Crystals of the Cu3Au type: Young's modulus, lattice parameter a, maximum zone-centre phonon frequency without LO shift and Poisson's ratio

Below are the Young's modulus, lattice parameter a, maximum zone-centre phonon frequency without LO shift and Poisson's ratio of 12 crystals of the Cu3Au type, as calculated using PET-OMat-S in UPET 0.3.1.

| crystal | Young's modulus (GPa) | a (Å) | max. phonon at Γ, no LO shift (cm⁻¹) | Poisson's ratio |
|---|---|---|---|---|
| HfAg3 | 48 | 4.24 | 123.97 | 0.42 |
| Mg3Pd | 57 | 4.21 | 305.43 | 0.34 |
| Ta3Cu | 75 | 4.07 | 189.57 | 0.43 |
| FeAu3 | 35 | 4.07 | 146.52 | 0.46 |
| FeAg3 | 44 | 4.06 | 175.00 | 0.42 |
| Pt3Sn | 151 | 4.06 | 166.49 | 0.37 |
| ScIr3 | 274 | 3.95 | 249.40 | 0.29 |
| TiPt3 | 268 | 3.95 | 168.24 | 0.30 |
| AlPt3 | 210 | 3.92 | 205.15 | 0.34 |
| NiW3 | 176 | 3.90 | 222.82 | 0.40 |
| FePd3 | 171 | 3.89 | 206.94 | 0.30 |
| Fe3Sb | 132 | 3.79 | 248.21 | 0.27 |

Crystals whose Young's modulus is higher mostly show a lower Poisson's ratio. Compare AlPt3 with Fe3Sb: Young's modulus 210 GPa against 132 GPa, Poisson's ratio 0.34 against 0.27. Here the higher Young's modulus comes with a higher Poisson's ratio, contrary to the tendency.

For the 3 entries that contain platinum, the mean Young's modulus is 210 GPa. The remaining entries have a mean of 112 GPa. The Young's modulus ranges from 35 GPa for FeAu3 to 274 GPa for ScIr3.